Below are minimum optical phonon frequency and elastic constant C11 of 12 crystals of space group R3m, calculated with GFN1-xTB using tblite.

```json
[
  {"crystal": "B5SbAs2P2", "min. optical phonon at Γ (cm⁻¹)": 73.02, "C11 (GPa)": 322.87},
  {"crystal": "B4As2PN", "min. optical phonon at Γ (cm⁻¹)": 109.95, "C11 (GPa)": 296.93},
  {"crystal": "Al5B2As5P2", "min. optical phonon at Γ (cm⁻¹)": 14.37, "C11 (GPa)": 129.83},
  {"crystal": "Ga7As3P4", "min. optical phonon at Γ (cm⁻¹)": 33.88, "C11 (GPa)": 116.18},
  {"crystal": "Al3GaIn3P7", "min. optical phonon at Γ (cm⁻¹)": 31.91, "C11 (GPa)": 109.73},
  {"crystal": "Al2Ga5As5P2", "min. optical phonon at Γ (cm⁻¹)": 31.02, "C11 (GPa)": 109.09},
  {"crystal": "Si2Ge7Sn", "min. optical phonon at Γ (cm⁻¹)": 30.12, "C11 (GPa)": 109.02},
  {"crystal": "Ga7SbAs5P", "min. optical phonon at Γ (cm⁻¹)": 22.74, "C11 (GPa)": 95.86},
  {"crystal": "GeSn9", "min. optical phonon at Γ (cm⁻¹)": 22.91, "C11 (GPa)": 86.54},
  {"crystal": "Al2Ga5SbAs6", "min. optical phonon at Γ (cm⁻¹)": 17.34, "C11 (GPa)": 86.27},
  {"crystal": "SiGe4Sn5", "min. optical phonon at Γ (cm⁻¹)": 21.86, "C11 (GPa)": 85.80},
  {"crystal": "Ge5Sn4Pb", "min. optical phonon at Γ (cm⁻¹)": 20.38, "C11 (GPa)": 81.95}
]
```

B5SbAs2P2 and Ge5Sn4Pb mark the two ends of the range in elastic constant C11, with 322.87 GPa and 81.95 GPa. Crystals with a higher elastic constant C11 mostly have a higher minimum optical phonon frequency as well. Compare Al5B2As5P2 with GeSn9. Al5B2As5P2 has the higher elastic constant C11, 129.83 GPa against 86.54 GPa, and still its minimum optical phonon frequency of 14.37 cm⁻¹ is lower than the 22.91 cm⁻¹ of GeSn9. Averaged over the 3 crystals that contain boron, the elastic constant C11 is 249.88 GPa. The remaining crystals average 97.83 GPa. Such calculations leave open whether all of these crystals can be made, since some exist only on paper.